This table gives calculated net spin moment per atom, density of states near the Fermi level, mean nearest-neighbour distance and surface energy for 10 films with (10-10) faces. The calculations used PBE and were run in VASP.

| crystal | crystal structure | film | net moment per atom (μB) | DOS within 0.2 eV of the Fermi level (states/eV per atom) | mean nearest-neighbour distance (Å) | surface energy (J/m²) |
|---|---|---|---|---|---|---|
| MnSb(10-10) | NiAs type | 3.5 Å | 1.768 | 0.462 | 2.685 | 0.7 |
| MnNiTe2(10-10) | P-3m1 | 14.1 Å | 0.848 | 0.551 | 2.668 | 0.4 |
| CrSe(10-10) | NiAs type | 9.8 Å | 1.985 | 0.415 | 2.630 | 0.5 |
| FePd(10-10) | R-3m | 6.3 Å | 1.660 | 0.859 | 2.528 | 1.6 |
| CoPt(10-10) | R-3m | 6.2 Å | 1.155 | 1.304 | 2.506 | 1.9 |
| CoPd(10-10) | R-3m | 3.9 Å | 1.150 | 1.314 | 2.496 | 1.7 |
| NiPd(10-10) | P-3m1 | 7.0 Å | 0.532 | 1.702 | 2.490 | 1.4 |
| Co(10-10) | hcp | 13.0 Å | 1.662 | 0.947 | 2.450 | 2.3 |
| Ni(10-10) | hcp | 6.5 Å | 0.672 | 2.013 | 2.422 | 2.0 |
| FeSe(10-10) | NiAs type | 6.6 Å | 1.403 | 1.060 | 2.407 | 0.6 |

On the whole, the net spin moment per atom drops as the density of states near the Fermi level rises, though not in every case. FeSe(10-10) and MnNiTe2(10-10) run the other way. The density of states near the Fermi level of FeSe(10-10), at 1.060 states/eV per atom, is higher than the 0.551 states/eV per atom of MnNiTe2(10-10), yet the net spin moment per atom of FeSe(10-10) is larger, at 1.403 μB against 0.848 μB. Crystals that contain nickel (3 of them) average 1.422 states/eV per atom in density of states near the Fermi level, against 0.909 states/eV per atom for the remainder.